We calculate the substitution energy and change in volume per atom of 18 point defects in crystals that contain selenium with PET-OMAD-S+D3(BJ), running UPET, and collect the results in this table.

| crystal | crystal structure | defect | substitution energy (eV) | change in volume (%) |
|---|---|---|---|---|
| Mo2SeS3 | P3m1 | Cl-doped, cell of 24 atoms | 0.769 | 0.230 |
| Cd4Hg2SeS5 | Cm | Cl-doped, cell of 36 atoms | −0.131 | 1.056 |
| BiSbTe2Se | R3m | Ge-doped, cell of 35 atoms | 0.046 | −0.999 |
| Bi2Sb2Se3S3 | R3m | Cl-doped, cell of 30 atoms | −0.500 | 0.541 |
| ZnCdSeS | R3m | Cl-doped, cell of 28 atoms | 0.266 | 0.863 |
| Sb2Te2Se | C2/m | Cl-doped, cell of 30 atoms | −0.648 | −0.099 |
| WSeS | P-6m2 | Nb-doped, cell of 24 atoms | −1.143 | 0.430 |
| Sb4Te3Se3 | P-1 | S-doped, cell of 30 atoms | −0.112 | −0.671 |
| Zn6Se5S | Cm | N-doped, cell of 24 atoms | 2.061 | −5.133 |
| HfSe2 | CdI2 type | Cl-doped, −0.75% biaxial strain in the (0001) plane, cell of 27 atoms | −0.802 | −0.037 |
| ZnCd3Se4 | P-43m | Au-doped, cell of 32 atoms | 2.128 | 0.664 |
| Mg2SeS | R3m | Br-doped, cell of 32 atoms | 0.203 | 1.004 |
| WMoTe2Se2 | P3m1 | I-doped, cell of 24 atoms | 0.979 | 1.877 |
| Cd2TeSe | R3m | As-doped, cell of 28 atoms | 1.196 | −1.546 |
| InCuSe2 | I-42d | Zn-doped, cell of 40 atoms | −0.462 | 0.827 |
| MgSnSeS | R3m | Cu-doped, cell of 28 atoms | 2.683 | −1.450 |
| MoSeS | P-6m2 | As-doped, cell of 24 atoms | 1.553 | 0.503 |
| MoTeSe | P-3m1 | Bi-doped, cell of 24 atoms | 1.578 | 1.683 |

N-doped Zn6Se5S shows the smallest change in volume per atom (−5.133 %), while I-doped WMoTe2Se2 shows the largest (1.877 %). Knowing the substitution energy of a crystal here tells little about its change in volume per atom.

Defect energies here refer to neutral defects, with atoms exchanged with the pure elements.